Survey of Young's modulus and minimum optical phonon frequency across crystals that contain fluorine

This table gives the Young's modulus and minimum optical phonon frequency of 11 crystals that contain fluorine. The values are results of calculations with PBE+D3(BJ) in the unnamed code.

```
crystal   structure  Young's modulus (GPa)  min. optical phonon at Γ (cm⁻¹)
GePbF8         C2/m                     65                             -278
KYI2F2          R3m                     20                               31
Au2BrF       I4_1md                     15                               45
AsF5           I4/m                     25                             -144
NbF5           I4/m                     36                             -124
GeSnF8         C2/m                     77                             -191
PF5            I4/m                     23                             -410
LiAsF4         C2/m                     34                             -239
BiF5           I4/m                     32                               88
TaF5           I4/m                     38                              -88
BiSbN2F2       C2/c                     95                               86
```

No clear connection between the minimum optical phonon frequency and the Young's modulus can be seen here. The minimum optical phonon frequency reaches its maximum for BiF5 and its minimum for PF5. The two values are 88 cm⁻¹ and -410 cm⁻¹.

The table reports imaginary phonon frequencies as negative numbers. A structure with an imaginary frequency is not stable in this form.